The band gaps reported here for 13 crystals of space group R-3 are calculated values. I obtained them with PBEsol, as implemented in FLEUR, and list them in the table. For the geometries, I used structures relaxed beforehand with a different method, PBE. The mean atomic mass follows from the formula and does not depend on the calculations.

| crystal | band gap (eV) | mean atomic mass (u) |
|---|---|---|
| LiPF6 | 7.594 | 18.99 |
| CaTiO3 | 3.636 | 27.19 |
| ZnSiO3 | 3.513 | 28.29 |
| NaBiH6 | 0.000 | 29.75 |
| NaNbO3 | 4.054 | 32.78 |
| ZnGeO3 | 2.050 | 37.20 |
| Li2ReMoO6 | 0.000 | 39.20 |
| Na2ReMoO6 | 0.000 | 42.41 |
| ZnSnO3 | 1.214 | 46.42 |
| LiTaO3 | 4.384 | 47.18 |
| La3ScO6 | 3.906 | 55.77 |
| La3LuO6 | 3.586 | 68.77 |
| Cr2Te3 | 0.000 | 97.36 |

The mean atomic mass and the band gap show no consistent relation across these crystals. The crystals ZnSnO3 and LiTaO3 have nearly the same mean atomic mass, 46.42 u and 47.18 u, yet their band gaps differ clearly, 1.214 eV against 4.384 eV.